# Single layers: band gap and mean nearest-neighbour distance

The values below are calculated, not measured. They give the band gap and mean nearest-neighbour distance of 10 single layers, from PBE runs in CP2K 2026.2.

| crystal | band gap (eV) | mean nearest-neighbour distance (Å) |
|---|---|---|
| Sb2O3 | 3.4 | 2.024 |
| TaWSe2S2 | 0.0 | 2.476 |
| YZrCl2 | 0.0 | 2.710 |
| ZrSnSe3S | 0.0 | 2.601 |
| GeI2 | 2.1 | 3.048 |
| PbS | 2.1 | 2.706 |
| WMo2Te3Se3 | 1.2 | 2.621 |
| NaScI4 | 1.6 | 2.943 |
| LaZrBr2 | 0.0 | 2.946 |
| Ge2IN | 0.9 | 2.199 |

No clear pattern connects the mean nearest-neighbour distance with the band gap in this table. The mean nearest-neighbour distance ranges from 2.024 Å for Sb2O3 to 3.048 Å for GeI2. NaScI4 and LaZrBr2 have nearly the same mean nearest-neighbour distance: 2.943 Å and 2.946 Å. Their band gap differs clearly, 1.6 eV against 0.0 eV.